A table of densities of states near the Fermi level for crystals that contain nitrogen

This table brings together 18 crystals that contain nitrogen and their densities of states near the Fermi level. The numbers come from optB88-vdW calculations run in SIESTA. The atomic positions and cell shapes were relaxed in advance, using r2SCAN. The mean atomic mass is included for reference and follows from the formula alone.

| crystal | structure | DOS within 0.2 eV of the Fermi level (states/eV per atom) | mean atomic mass (u) |
|---|---|---|---|
| ZrHf5N2 | C2 | 0.72 | 126 |
| Hf2N | rutile | 0.43 | 124 |
| TaMoN | P4/nmm | 0.28 | 97 |
| Hf3TiN4 | Pm-3m | 0.38 | 80 |
| Ta2Nb3N5 | C2/m | 0.36 | 71 |
| Zr2N | rutile | 0.53 | 65 |
| Mg2AuN | R3m | 0.13 | 65 |
| Zr3N2 | R-3c | 0.45 | 60 |
| Nb4N3 | I4/mmm | 0.41 | 59 |
| Nb2AlN | P6_3/mmc | 0.28 | 57 |
| HfTiCrN3 | Imm2 | 0.35 | 53 |
| Nb2Cr2CN | P4mm | 0.42 | 53 |
| HfTi3CN3 | R3m | 0.36 | 47 |
| Ti2Nb3N5 | C2/m | 0.43 | 44 |
| Ti4CN | Cmmm | 0.60 | 36 |
| Al2AsN | Cm | 0.03 | 36 |
| ZrTi4N5 | Immm | 0.42 | 35 |
| Ti2AlN | P6_3/mmc | 0.46 | 34 |

Of all the crystals in the table, ZrHf5N2 has the highest density of states near the Fermi level at 0.72 states/eV per atom, while Al2AsN has the lowest density of states near the Fermi level at 0.03 states/eV per atom. Sorting by density of states near the Fermi level leaves the mean atomic mass scattered without a clear pattern. On average, the density of states near the Fermi level is 0.53 states/eV per atom for the 4 crystals that contain zirconium and 0.35 states/eV per atom for the rest.